**Crystals of space group Pm that contain phosphorus: density and volume per atom**

For 15 crystals of space group Pm that contain phosphorus, this entry gives density and volume per atom as obtained from PET-OMat-S calculations in UPET 0.3.1.

| crystal | density (g/cm³) | volume per atom (Å³) |
|---|---|---|
| Ru3W3P2 | 13.066 | 14.563 |
| FeMoPbP | 9.658 | 16.762 |
| In4AsPN2 | 5.679 | 21.680 |
| In4Sb2AsP | 5.203 | 32.260 |
| Ga4AsPN2 | 5.122 | 16.728 |
| CuAg3P4Se4 | 5.090 | 22.480 |
| GaIn2SbAsP | 5.072 | 28.757 |
| In4SbAsP2 | 5.021 | 29.678 |
| AlIn7As6P2 | 4.978 | 27.984 |
| AlIn3As2P2 | 4.604 | 26.293 |
| AlGaSbP | 4.092 | 25.308 |
| AlGa4In3P8 | 4.082 | 22.832 |
| Al2Ga2As3P | 4.068 | 22.916 |
| Al4AsPN2 | 3.197 | 15.703 |
| Si5GeP2N6 | 3.154 | 13.501 |

In this set the density is highest for Ru3W3P2 (13.066 g/cm³) and lowest for Si5GeP2N6 (3.154 g/cm³). The volume per atom gives little guide to the density here. For any crystal, the density follows from two numbers: the mean atomic mass and the volume per atom. Their quotient, with u and Å³, times 1.6605 is the density in g/cm³. FeMoPbP and Ga4AsPN2 have nearly the same volume per atom, 16.762 Å³ and 16.728 Å³, but clearly different densities, 9.658 g/cm³ and 5.122 g/cm³. Replacing one element by the next in its group raises the density at each step: Al4AsPN2 3.197 g/cm³, Ga4AsPN2 5.122 g/cm³, In4AsPN2 5.679 g/cm³.